This table holds calculated net spin moment per atom and work function for 9 films with (010) faces. The calculations used r2SCAN as implemented in the unnamed code. The crystal structures were relaxed beforehand with PBE.

```
crystal,crystal structure,film,net moment per atom (μB),work function (eV)
Li2VO3(010),Cc,12.7 Å,0.17,5.0
Na2CoSnO4(010),C2/m,4.7 Å,0.46,4.3
Mn2WB4(010),Immm,6.2 Å,0.71,5.0
BaMnCoGe2(010),Fdd2,5.3 Å,0.87,2.7
CrSb2(010),Pnnm,10.3 Å,1.12,4.9
CrAs(010),Pnma,7.2 Å,1.50,5.0
GdScSi2(010),Amm2,12.5 Å,2.00,3.5
Fe2CoPt(010),Immm,4.3 Å,2.16,5.0
Fe3Co(010),Cmmm,8.1 Å,2.55,4.9
```

Across these crystals, the net spin moment per atom does not follow the work function in any clear way. Li2VO3(010) sits at the bottom in net spin moment per atom with 0.17 μB. Fe3Co(010) sits at the top with 2.55 μB.